**Static permittivity and bulk modulus of crystals of three elements**

I calculated static permittivity and bulk modulus for 10 crystals of three elements with PBE, using VASP. The results are collected in the table below.

| crystal | structure | static relative permittivity | bulk modulus (GPa) |
|---|---|---|---|
| SnSiO4 | Cc | 5 | 21 |
| Sr3CdF8 | Pm-3m | 9 | 71 |
| LiAgF2 | P3m1 | 9 | 46 |
| ZnAl2O4 | spinel | 9 | 189 |
| K3TlCl4 | Pm-3m | 10 | 17 |
| MgTiO3 | C2/m | 10 | 114 |
| ScAlN2 | R3m | 11 | 157 |
| YNbO4 | P2_1 | 22 | 134 |
| ZrHf3O8 | Immm | 31 | 209 |
| ScGaN2 | R-3m | 53 | 201 |

The largest value of static permittivity in this set, 53, is that of ScGaN2. The smallest, 5, is that of SnSiO4. As a rule, the static permittivity is higher where the bulk modulus is higher, though not in every case. Sr3CdF8 and K3TlCl4 are an exception. Sr3CdF8 has the higher bulk modulus (71 GPa against 17 GPa). Yet its static permittivity is lower, at 9 against 10. Another exception concerns ZnAl2O4 and MgTiO3: ZnAl2O4 has the higher bulk modulus (189 GPa against 114 GPa), yet its static permittivity is lower than that of MgTiO3 (9 against 10).